**Calculated maximum shift of a host atom and outward shift of the neighbours for point defects in crystals that contain arsenic**

The table below lists the maximum shift of a host atom and outward shift of the neighbours of 13 point defects in crystals that contain arsenic, all calculated with GFN1-xTB in tblite 0.8.0.

```
crystal     crystal structure                                                                                     defect  max. shift of a host atom (Å)  mean outward shift of neighbours (Å)
In4AsP3                   R3m  As-on-In antisite (site 2 of 4), +1% biaxial strain in the (0001) plane, cell of 32 atoms                            0.5                                 −0.24
GaB5As6                  Pmm2                                           B-on-As antisite (site 3 of 4), cell of 24 atoms                            0.3                                 −0.24
BAs                         –                                                  As-on-B antisite, sheet, cell of 32 atoms                            0.2                                  0.02
AlGa2As3               Cmc2_1                                                        Ga-on-Al antisite, cell of 24 atoms                            0.1                                  0.06
Ga2AsP                  P-4m2                                                         Ga-on-P antisite, cell of 32 atoms                            0.2                                  0.06
In2AsP                  P-4m2                                                               As vacancy, cell of 31 atoms                            0.6                                 −0.47
AlGa4As5                   Cm                                                 As vacancy (site 3 of 5), cell of 29 atoms                            0.8                                 −0.29
GaAlAs2                  P3m1                                                 Ga vacancy (site 1 of 3), cell of 35 atoms                            0.2                                 −0.18
InAs              zinc blende                                                               In vacancy, cell of 31 atoms                            1.0                                 −0.97
In3AsP2                  Imm2                                                         As-on-P antisite, cell of 30 atoms                            0.0                                  0.05
Ga5SbAs4                   Cm                                                 As vacancy (site 4 of 4), cell of 29 atoms                            1.0                                 −0.32
Al2AsP                   P3m1                                  P-on-Al antisite (next to 3 As and 1 P), cell of 36 atoms                            0.4                                  0.12
AlGa5As4P2                 R3                                         Al-on-Ga antisite (next to 4 As), cell of 24 atoms                            0.1                                 −0.06
```

Looking at the outward shift of the neighbours, the extremes are the P-on-Al antisite in Al2AsP at 0.12 Å and the In vacancy in InAs at −0.97 Å. As a rough rule in this table, the maximum shift of a host atom is smaller for crystals whose outward shift of the neighbours is larger, although not every pair follows it. This does not hold for the P-on-Al antisite in Al2AsP and the Al-on-Ga antisite in AlGa5As4P2: the outward shift of the neighbours of the P-on-Al antisite in Al2AsP is larger (0.12 Å compared with −0.06 Å), but its maximum shift of a host atom is larger, 0.4 Å against 0.1 Å. For the 4 crystals that contain indium, the mean outward shift of the neighbours is −0.41 Å. The rest of the table averages −0.09 Å.